Values: surface energy and mean nearest-neighbour distance of 13 films with (001) faces, obtained from EAM calculations run in LAMMPS.

\begin{tabular}{lrrrr}
\hline
crystal & crystal structure & film & surface energy (J/m²) & mean nearest-neighbour distance (Å) \\
\hline
Fe2CoNi(001) & Cmcm & 6.2 Å & 1.67 & 2.43 \\
Fe2Ni3(001) & Immm & 12.6 Å & 1.96 & 2.48 \\
CoNiPt(001) & P2/m & 12.8 Å & 2.56 & 2.51 \\
Au2Pd(001) & I4/mmm & 6.0 Å & 1.10 & 2.75 \\
MgPb(001) & C2/m & 16.1 Å & 0.54 & 3.21 \\
Al2CoNi(001) & P2\_1 & 4.6 Å & 2.57 & 2.40 \\
Ni2Cu3(001) & C2/m & 15.9 Å & 2.84 & 2.49 \\
TiAl2(001) & I4\_1/amd & 6.1 Å & 1.08 & 2.79 \\
Al4Ni3(001) & C2/m & 13.5 Å & 1.64 & 2.39 \\
Pb(001) & fcc & 9.8 Å & 0.61 & 3.31 \\
TaW2Mo(001) & C2/c & 9.0 Å & 2.33 & 2.73 \\
Ag2Pt3(001) & C2/m & 4.5 Å & 1.53 & 2.70 \\
TiMo(001) & P2\_1/m & 10.1 Å & 1.68 & 2.68 \\
\hline
\end{tabular}

Crystals with a higher surface energy mostly have a smaller mean nearest-neighbour distance. Compare CoNiPt(001) and Al4Ni3(001): the surface energy is 2.56 J/m² against 1.64 J/m², so higher for CoNiPt(001), but the mean nearest-neighbour distance of CoNiPt(001), 2.51 Å, is larger than the 2.39 Å of Al4Ni3(001). Mean surface energy: 2.21 J/m² for the 6 crystals that contain nickel, 1.27 J/m² for the rest.